**Table of films that contain palladium with surface energy and work function**

The table lists 9 films that contain palladium. For each crystal it gives the surface energy and work function. All values were calculated with PBE in VASP 6.6.1.

| crystal | crystal structure | film | surface energy (J/m²) | work function (eV) |
|---|---|---|---|---|
| Ag3Pd(111) | Cu3Au type | 9.4 Å | 0.860 | 4.6 |
| NiPdSiGe(010) | P2_1/m | 3.4 Å | 1.041 | 4.6 |
| NiPdRuSi6(100) | I4mm | 7.8 Å | 1.061 | 4.8 |
| NiPdGe2(100) | Pmn2_1 | 5.3 Å | 1.089 | 4.4 |
| Al4AuPd(11-20) | R-3m | 6.4 Å | 1.197 | 4.5 |
| LaPd2Si2(100) | I4/mmm | 4.3 Å | 1.294 | 3.9 |
| FePd(10-10) | R-3m | 6.3 Å | 1.582 | 4.7 |
| MnCoNiPd(110) | Pmm2 | 6.5 Å | 1.600 | 4.7 |
| NbPdSi(001) | Pnma | 7.5 Å | 2.194 | 4.2 |

There is no clear trend of the surface energy with the work function in this table. The mean work function is 4.6 eV for the 4 crystals that contain nickel. It is 4.4 eV for the others.